## Calculated density and formation energy of crystals that contain antimony

For 17 crystals that contain antimony, the density and formation energy were calculated with LDA. The calculations were performed with SIESTA, and the results are collected in the table.

```json
[
  {"crystal": "Ag5Au3Sb4", "structure": "Pmm2", "density (g/cm³)": 11.565, "formation energy (eV/atom)": 0.10},
  {"crystal": "TaGe2Sb", "structure": "P3m1", "density (g/cm³)": 7.913, "formation energy (eV/atom)": 0.38},
  {"crystal": "CoRhSb2O6", "structure": "P4mm", "density (g/cm³)": 7.376, "formation energy (eV/atom)": -1.17},
  {"crystal": "BiSbTe2Se", "structure": "Pm", "density (g/cm³)": 7.278, "formation energy (eV/atom)": -0.22},
  {"crystal": "Ge2BiSb3Te8", "structure": "Cm", "density (g/cm³)": 7.102, "formation energy (eV/atom)": -0.03},
  {"crystal": "Li4AgAuSb2", "structure": "P-4m2", "density (g/cm³)": 7.030, "formation energy (eV/atom)": -0.52},
  {"crystal": "InSb3Te6", "structure": "Cm", "density (g/cm³)": 6.709, "formation energy (eV/atom)": -0.16},
  {"crystal": "InSbTe2Se", "structure": "R3m", "density (g/cm³)": 6.624, "formation energy (eV/atom)": -0.27},
  {"crystal": "SnSb2Te2Se2", "structure": "R3m", "density (g/cm³)": 6.366, "formation energy (eV/atom)": -0.25},
  {"crystal": "Ge2BiSb3Se8", "structure": "C222", "density (g/cm³)": 6.213, "formation energy (eV/atom)": -0.16},
  {"crystal": "Sn2SbBr", "structure": "P-6m2", "density (g/cm³)": 6.009, "formation energy (eV/atom)": -0.38},
  {"crystal": "GaSbN2", "structure": "P3m1", "density (g/cm³)": 6.000, "formation energy (eV/atom)": -0.12},
  {"crystal": "LiSbTe2", "structure": "C2", "density (g/cm³)": 5.797, "formation energy (eV/atom)": -0.43},
  {"crystal": "NbSb2O7F", "structure": "Cmmm", "density (g/cm³)": 5.761, "formation energy (eV/atom)": -2.00},
  {"crystal": "GaIn2Sb2As", "structure": "P3m1", "density (g/cm³)": 5.722, "formation energy (eV/atom)": -0.12},
  {"crystal": "AlGaSbN", "structure": "R3m", "density (g/cm³)": 5.442, "formation energy (eV/atom)": -0.31},
  {"crystal": "MgSiSb2", "structure": "Pna2_1", "density (g/cm³)": 4.155, "formation energy (eV/atom)": -0.01}
]
```

With 11.565 g/cm³, Ag5Au3Sb4 has the highest density of all crystals in the table, whereas the density of MgSiSb2 is lowest, at 4.155 g/cm³. The formation energy does not follow the density in any clear way for these crystals.